# Worked example: density, volume per atom, minimum optical phonon frequency and maximum zone-centre phonon frequency without LO shift of crystals that contain lanthanum

Consider the following 15 crystals that contain lanthanum. Their density, volume per atom, minimum optical phonon frequency and maximum zone-centre phonon frequency without LO shift were calculated using MACE at the MACE-MPA-0 level, and the results are given in the table.

```
crystal      structure  density (g/cm³)  volume per atom (Å³)  min. optical phonon at Γ (cm⁻¹)  max. phonon at Γ, no LO shift (cm⁻¹)
LaCu2           P6/mmm            6.979                21.095                              107                                   171
LaGdSeO2          P3m1            6.896                19.606                               97                                   380
La5YO9              R3            6.380                16.091                               79                                   488
LaYSc2O6          P3m1            5.183                13.255                               76                                   612
K2La2Si3O10     I4/mmm            4.906                11.951                               73                                   991
La2CoNiSe6         R-3            6.685                21.592                               64                                   167
LaSeO             Cmce            6.176                20.961                               56                                   435
La2PdPtSi4        Amm2            7.207                19.921                               40                                   343
KLaZr2O6          Amm2            5.141                14.743                              -35                                   753
LaScB4C4          P4/m            4.443                10.284                              -83                                  1365
CaLaScO4          I4mm            4.762                14.343                             -105                                   627
BaCaLaAsO6       F-43m            5.481                14.762                             -158                                   731
KLaV2O6         P4/mmm            5.189                12.029                             -187                                   440
La2SnPbO6       P4/mmm            7.431                15.636                             -243                                   624
Sr2LaNbO6       P4/mmm            5.054                16.528                             -300                                   741
```

At one end of the range of volumes per atom stands La2CoNiSe6, with 21.592 Å³. At the other end is LaScB4C4, with 10.284 Å³. Crystals with a higher maximum zone-centre phonon frequency without LO shift tend, on the whole, to have a smaller volume per atom.

This does not hold for every pair. Although the maximum zone-centre phonon frequency without LO shift of Sr2LaNbO6 (741 cm⁻¹) is higher than that of KLaV2O6 (440 cm⁻¹), the volume per atom of Sr2LaNbO6 is larger: 16.528 Å³ against 12.029 Å³. With maximum zone-centre phonon frequencies without LO shift of 435 cm⁻¹ and 440 cm⁻¹, LaSeO and KLaV2O6 are close in maximum zone-centre phonon frequency without LO shift. Their volumes per atom, however, are 20.961 Å³ and 12.029 Å³ respectively. Look first at the sign of each phonon frequency in the table. A minus sign marks an imaginary frequency, and one such frequency is enough to show that the structure is not stable in this form.